Calculated formation energy, lattice parameter c, product of resistivity and mean free path and electron–phonon coupling constant for crystals of space group R-3m that contain iridium

We calculate the formation energy, lattice parameter c, product of resistivity and mean free path and electron–phonon coupling constant of 6 crystals of space group R-3m that contain iridium with PBEsol, using the unnamed code, and collect the results below.

```
crystal   formation energy (eV/atom)   c (Å)  resistivity × mean free path (×10⁻¹⁶ Ω m²)  electron–phonon coupling λ
PtIr                           0.088  13.316                                        4.19                       0.450
NiIr                           0.030  12.357                                        4.23                       0.431
IrRu                          -0.009  13.158                                        4.01                       0.495
RhIr                          -0.020  13.197                                        3.60                       0.401
PdIrO2                        -0.376  17.616                                       25.64                       0.148
Hf2Al3Ir                      -0.698  12.589                                       14.41                       0.367
```

- PdIrO2 has the largest product of resistivity and mean free path in the table, at 25.64 ×10⁻¹⁶ Ω m², and RhIr the smallest, at 3.60 ×10⁻¹⁶ Ω m².
- A larger product of resistivity and mean free path usually goes with a smaller electron–phonon coupling constant in this set.
- The trend fails for PtIr against RhIr: PtIr leads in product of resistivity and mean free path (4.19 ×10⁻¹⁶ Ω m² against 3.60 ×10⁻¹⁶ Ω m²), but its electron–phonon coupling constant is larger (0.450 against 0.401).